## Computed density, formation energy and volume per atom in crystals that contain phosphorus

For this exercise I calculated the density, formation energy and volume per atom of 11 crystals that contain phosphorus with PET-OMAD-S, running UPET, and collected the results in the table below.

```
crystal     structure  density (g/cm³)  formation energy (eV/atom)  volume per atom (Å³)
KTi2PC           P4mm             2.75                      -0.439                21.511
Al5InP6            Cm             2.84                      -0.497                21.212
Al5SbAsP3          Pm             3.14                      -0.416                22.440
ScAl2P3         P-6m2             3.17                      -0.715                16.748
Al8SbAs6P        Pmm2             3.65                      -0.395                23.268
Zn4Si3SnP8         C2             3.78                      -0.273                19.573
Ga2InP3        Cmc2_1             4.41                      -0.327                21.776
LiYAgP2          Pmmm             5.29                      -0.781                16.673
MgGeBiP           R3m             5.53                      -0.033                25.310
Ti4Sb2AsP        P2/m             6.14                      -0.777                18.279
Ta3Nb3PN5          C2            11.07                      -1.097                11.537
```

Of all entries, MgGeBiP has the largest volume per atom, at 25.310 Å³, and Ta3Nb3PN5 the smallest, at 11.537 Å³. I see a tendency for formation energy and volume per atom to go up together, with some exceptions. Compare Zn4Si3SnP8 with Al5SbAsP3: with formation energy values of -0.273 eV/atom and -0.416 eV/atom, the formation energy of Zn4Si3SnP8 is higher. Its volume per atom, however, is smaller, at 19.573 Å³ against 22.440 Å³. Whether all of these crystals can be made is not something these calculations show. Some of them exist only on paper.